The table below lists the mean nearest-neighbour distance and density of 12 crystals of three elements, as they were calculated with PET-OMAD-S in UPET 0.3.1. Unlike the other columns, the mean atomic mass was not calculated but taken from the chemical formula.

\begin{tabular}{lrrrr}
\hline
crystal & structure & mean nearest-neighbour distance (Å) & mean atomic mass (u) & density (g/cm³) \\
\hline
Hf4CN3 & I4/mmm & 2.25 & 96 & 13.769 \\
Cu3AgPt & R3m & 2.59 & 99 & 12.283 \\
Al2Cu3Ag3 & Pm & 2.63 & 71 & 8.351 \\
Zn3CdTe4 & Pm-3m & 2.88 & 102 & 7.119 \\
SiGe2Pb & Cm & 2.51 & 95 & 6.100 \\
In3PN2 & P3m1 & 2.22 & 67 & 6.055 \\
MoTeO6 & P4mm & 1.86 & 40 & 4.637 \\
SbPO5 & C2/c & 1.66 & 33 & 4.371 \\
Na5AgTe3 & P-62m & 2.92 & 67 & 3.482 \\
GeSnO4 & P321 & 1.82 & 43 & 3.472 \\
NaSi2N3 & Cmc2\_1 & 1.83 & 20 & 3.153 \\
K2SnCl6 & P4/mnc & 2.63 & 46 & 2.744 \\
\hline
\end{tabular}

Crystals with a higher mean atomic mass tended to have a larger mean nearest-neighbour distance as well. An exception was found in Cu3AgPt and Na5AgTe3. Although the mean atomic mass was higher for Cu3AgPt (99 u) than for Na5AgTe3 (67 u), the mean nearest-neighbour distance of Cu3AgPt was smaller: 2.59 Å against 2.92 Å. The mean nearest-neighbour distance ranged from 1.66 Å for SbPO5 to 2.92 Å for Na5AgTe3.